Crystals that contain manganese: net spin moments per atom

The table lists the net spin moments per atom of 8 crystals that contain manganese, calculated with PBEsol in CP2K 2026.2. The structures used here were first relaxed with PBE. Unlike the other columns, the mean atomic mass follows directly from the formula.

| crystal | structure | net moment per atom (μB) | mean atomic mass (u) |
|---|---|---|---|
| MnCuS2 | R-3m | 1.000 | 46 |
| Mn2ZnNi | P4/mmm | 1.955 | 58 |
| MnGa | P4/mmm | 1.287 | 62 |
| Mn2NiPd | P4/mmm | 0.000 | 69 |
| MnFeNiPd | Pmmm | 1.905 | 69 |
| Mn2AuPd | Pmmm | 0.000 | 103 |
| MnPt | P4/mmm | 2.215 | 125 |
| MnCoBi3Sb | Pm | 0.440 | 144 |

No clear relation between the net spin moment per atom and the mean atomic mass is seen in this table.